We calculated the volume per atom and formation energy for 9 crystals that contain scandium using MACE-MPA-0 in MACE 0.3.16, and the results are gathered in the table. The mean atomic mass is not a calculated result. It follows directly from the chemical formula.

```
crystal	structure	volume per atom (Å³)	formation energy (eV/atom)	mean atomic mass (u)
LaLuYScO6	R3	16.01	-3.632	54.37
ScAlO3	R32	10.33	-3.346	23.99
Sc2TaNbO8	I-4	11.30	-3.211	40.98
ScAl2GaO6	Pmma	9.65	-2.876	26.46
ScIn3O6	Cm	13.37	-2.146	48.54
Sc2CdSe4	P-42m	30.71	-1.198	74.03
Sc3CuTeSeS3	P-6	31.31	-1.113	55.69
MgSc2Ga2	P4/mbm	20.14	-0.527	50.73
ScGa2InN4	Cmmm	11.22	-0.361	44.41
```

The mean atomic mass mostly follows the volume per atom. Crystals whose volume per atom is larger generally show a higher mean atomic mass. ScAlO3 runs against this trend. Its volume per atom is larger than that of ScAl2GaO6 (10.33 Å³ against 9.65 Å³), yet its mean atomic mass is lower (23.99 u against 26.46 u). The largest volume per atom in the table belongs to Sc3CuTeSeS3, at 31.31 Å³. At the other end, ScAl2GaO6 has the smallest volume per atom, at 9.65 Å³. A mean volume per atom of 12.13 Å³ is found for the 5 crystals that contain oxygen, against 23.34 Å³ for the remaining ones.